# Computed distance to the site's neighbours, maximum gap near the Fermi level, substitution energy and change in volume per atom for mercury-doped crystals that contain nitrogen

We calculate the distance to the site's neighbours, maximum gap near the Fermi level, substitution energy and change in volume per atom of 6 mercury-doped crystals that contain nitrogen with r2SCAN, using the unnamed plane-wave code, and collect the results in the table below.

```
crystal     crystal structure                      defect  mean distance to neighbours (Å)  max. gap near the Fermi level (eV)  substitution energy (eV)  change in volume (%)
AlGa2In3N6                 Cm  Hg-doped, cell of 36 atoms                             2.25                                 0.4                     4.653                  2.25
ScAlIn2N4               P-42m  Hg-doped, cell of 32 atoms                             2.30                                 1.1                     6.406                  3.05
ScAl2In3N6               P31m  Hg-doped, cell of 36 atoms                             2.25                                 1.1                     3.770                  0.42
Mg2InPN4               Pmn2_1  Hg-doped, cell of 64 atoms                             2.32                                 1.8                     3.383                  0.47
AlGa2N3                P6_3mc  Hg-doped, cell of 36 atoms                             2.21                                 2.2                     5.563                  2.31
ZnCN2                   I-42d  Hg-doped, cell of 48 atoms                             2.27                                 3.0                     2.550                  2.15
```

Crystals with a larger change in volume per atom tend to have a higher substitution energy as well, although the trend is not strict. Hg-doped ZnCN2 departs from this trend: its change in volume per atom is larger than that of Hg-doped ScAl2In3N6 (2.15 % against 0.42 %), yet its substitution energy is lower (2.550 eV against 3.770 eV). All defects are neutral, and their energies refer to atoms exchanged with the pure elements.